### A table of density and formation energy for crystals of three elements

The table below lists the density and formation energy of 14 crystals of three elements, calculated with r2SCAN in the unnamed plane-wave code.

```json
[
  {"crystal": "YScN2 (C2)", "density (g/cm³)": 5.15, "formation energy (eV/atom)": -2.022},
  {"crystal": "Mg3TeSe2 (P3m1)", "density (g/cm³)": 3.46, "formation energy (eV/atom)": -1.307},
  {"crystal": "SnTeO5 (Pnma)", "density (g/cm³)": 4.30, "formation energy (eV/atom)": -1.030},
  {"crystal": "Na3SbSe4 (I-43m)", "density (g/cm³)": 3.99, "formation energy (eV/atom)": -0.882},
  {"crystal": "ZrTiSi (Cmcm)", "density (g/cm³)": 5.20, "formation energy (eV/atom)": -0.702},
  {"crystal": "MoSe3O12 (P4)", "density (g/cm³)": 4.12, "formation energy (eV/atom)": -0.583},
  {"crystal": "LiAuSe (P6_3/mmc)", "density (g/cm³)": 7.72, "formation energy (eV/atom)": -0.549},
  {"crystal": "Ni3RuSi8 (Cmmm)", "density (g/cm³)": 5.17, "formation energy (eV/atom)": -0.366},
  {"crystal": "MgZn2N2 (P-3m1)", "density (g/cm³)": 5.60, "formation energy (eV/atom)": -0.321},
  {"crystal": "Co3Pd2Si10 (R-3m)", "density (g/cm³)": 5.40, "formation energy (eV/atom)": -0.313},
  {"crystal": "HfGe5N8 (I-4)", "density (g/cm³)": 6.48, "formation energy (eV/atom)": -0.310},
  {"crystal": "Fe4Co3Pt (P4/mmm)", "density (g/cm³)": 10.16, "formation energy (eV/atom)": -0.209},
  {"crystal": "Ag5PS4 (Cmc2_1)", "density (g/cm³)": 5.69, "formation energy (eV/atom)": -0.165},
  {"crystal": "Fe2Co3Au3 (P4mm)", "density (g/cm³)": 13.19, "formation energy (eV/atom)": 0.074}
]
```

There is a clear tendency in the table. Crystals whose density is higher usually have a formation energy that is higher. An exception is YScN2: its density is higher than that of Na3SbSe4 (5.15 g/cm³ against 3.99 g/cm³), yet its formation energy is lower (-2.022 eV/atom against -0.882 eV/atom). Start with the extremes: the formation energy is highest for Fe2Co3Au3, at 0.074 eV/atom, and lowest for YScN2, at -2.022 eV/atom.